### Values of Poisson's ratio, estimated Vickers hardness and longitudinal speed of sound across crystals of two elements

What follows are 7 crystals of two elements with their Poisson's ratio, estimated Vickers hardness and longitudinal speed of sound. Every value comes from our own PET-OMAD-S calculations in UPET 0.3.1.

```json
[
  {"crystal": "GaN", "structure": "P4_2/mnm", "Poisson's ratio": 0.2885, "estimated Vickers hardness (GPa)": 12.58, "longitudinal speed of sound (km/s)": 6.93},
  {"crystal": "SiGe", "structure": "P-3m1", "Poisson's ratio": 0.2456, "estimated Vickers hardness (GPa)": 7.04, "longitudinal speed of sound (km/s)": 5.93},
  {"crystal": "SiGe", "structure": "P-6m2", "Poisson's ratio": 0.2451, "estimated Vickers hardness (GPa)": 6.99, "longitudinal speed of sound (km/s)": 5.90},
  {"crystal": "Ge11C", "structure": "Cm", "Poisson's ratio": 0.2531, "estimated Vickers hardness (GPa)": 6.41, "longitudinal speed of sound (km/s)": 4.87},
  {"crystal": "Si5Sn3", "structure": "C2/c", "Poisson's ratio": 0.2860, "estimated Vickers hardness (GPa)": 4.79, "longitudinal speed of sound (km/s)": 5.06},
  {"crystal": "Si5Sn3", "structure": "Pm", "Poisson's ratio": 0.2879, "estimated Vickers hardness (GPa)": 4.75, "longitudinal speed of sound (km/s)": 5.05},
  {"crystal": "Ge7Sn3", "structure": "R3m", "Poisson's ratio": 0.2775, "estimated Vickers hardness (GPa)": 4.18, "longitudinal speed of sound (km/s)": 4.05}
]
```

No crystal in the table has a Poisson's ratio above that of GaN (0.2885) or below that of SiGe (P-6m2) (0.2451). Do not look for a trend between the estimated Vickers hardness and the Poisson's ratio here, because the table does not show one. Averaged over the 4 crystals that contain germanium, the Poisson's ratio is 0.2553, compared with 0.2875 for the remaining ones.